Calculated lattice parameters a of crystals of space group R3c

For 7 crystals of space group R3c, the lattice parameters a below were calculated with AM05 in VASP. The mean atomic mass follows directly from the formula and is not a calculated value.

| crystal | mean atomic mass (u) | a (Å) |
|---|---|---|
| ScBiO3 | 60.39 | 5.728 |
| AlBiO3 | 56.79 | 5.366 |
| LiTaO3 | 47.18 | 5.162 |
| AlInO3 | 37.96 | 5.150 |
| LiNbO3 | 29.57 | 5.149 |
| AlGaO3 | 28.94 | 4.889 |
| ScAlO3 | 23.99 | 5.071 |

ScBiO3 has the largest lattice parameter a in the table, 5.728 Å. AlGaO3 has the smallest lattice parameter a, 4.889 Å. Crystals with a higher mean atomic mass mostly have a larger lattice parameter a. AlGaO3 breaks this tendency: its mean atomic mass is higher than that of ScAlO3 (28.94 u against 23.99 u), yet its lattice parameter a is smaller (4.889 Å against 5.071 Å). Those that contain aluminium, 4 in all, average 5.119 Å in lattice parameter a. The remaining crystals average 5.346 Å.